The table below lists the maximum atomic spin moment and gap between filled and empty levels of 6 point defects in crystals that contain zirconium. All values were calculated with HSE06@PBE in GPAW 26.7.0. For the relaxation of the crystal structures, PBE+D3(BJ) was used, a different method from the one behind these values.

```
crystal,crystal structure,defect,max. spin moment of an atom (μB),gap between filled and empty levels (eV)
ZrZnI6,R3,"I interstitial, cell of 33 atoms",0.226,1.0
ZrHfCl8,P2,"S-doped, cell of 30 atoms",0.414,2.0
ZrHfBr8,P2,"Br interstitial, cell of 31 atoms",0.306,1.4
ZrSn2SeS5,P3m1,2.86% As,0.167,0.6
ZrCl4,P2/c,"Cl vacancy (2-fold site), cell of 29 atoms",0.316,1.2
ZrSnS4,P3m1,"N-doped, cell of 36 atoms",0.265,1.2
```

The maximum atomic spin moment and the gap between filled and empty levels seem to follow each other: in most cases, a crystal with a larger maximum atomic spin moment also has a larger gap between filled and empty levels. The Cl vacancy in ZrCl4 departs from this tendency: its maximum atomic spin moment is larger than that of the Br interstitial in ZrHfBr8 (0.316 μB against 0.306 μB), yet its gap between filled and empty levels is smaller (1.2 eV against 1.4 eV).